### Crystals that contain antimony: effective electron mass, shear modulus and formation energy

We calculated the effective electron mass, shear modulus and formation energy of 12 crystals that contain antimony with r2SCAN, using the unnamed plane-wave code. The values are collected below.

```
crystal            structure  electron mass (mₑ)  shear modulus (GPa)  formation energy (eV/atom)
V4Fe4BiSb3             P-43m               0.599                   59                       0.009
GaAlSb2                 P3m1               0.076                   33                      -0.239
V4Fe4Bi3Sb             P-43m               0.636                   40                       0.233
AlIn3Sb3As               R3m               0.033                   26                      -0.274
SrBiSbO6                P312               0.467                   43                      -1.783
Ba2AgSbO6               I4/m               2.302                   43                      -1.904
GaIn3SbP3                R3m               0.054                   34                      -0.304
BaCa3Sb2O               I4mm               0.224                   26                      -1.870
BaSrCa2Sb2O             Imm2               0.234                   25                      -1.827
Na2LiLu3Rh3Sb3          Imm2               0.241                   50                      -0.728
Al2GaInSb4             P-4m2               0.131                   30                      -0.245
ScPdSb          half-Heusler               0.813                   51                      -1.155
```

Of all entries, V4Fe4BiSb3 reaches the highest shear modulus with 59 GPa, while BaSrCa2Sb2O stays at 25 GPa, the lowest value listed. The shear modulus and the effective electron mass tend to rise together: where the shear modulus is higher, the effective electron mass is usually larger. An exception appears with GaIn3SbP3, whose shear modulus of 34 GPa exceeds that of BaSrCa2Sb2O (25 GPa). Its effective electron mass, 0.054 mₑ, is nevertheless smaller than that of BaSrCa2Sb2O, 0.234 mₑ. Crystals that contain bismuth (3 of them) average 47 GPa in shear modulus, compared with 35 GPa for the remaining entries.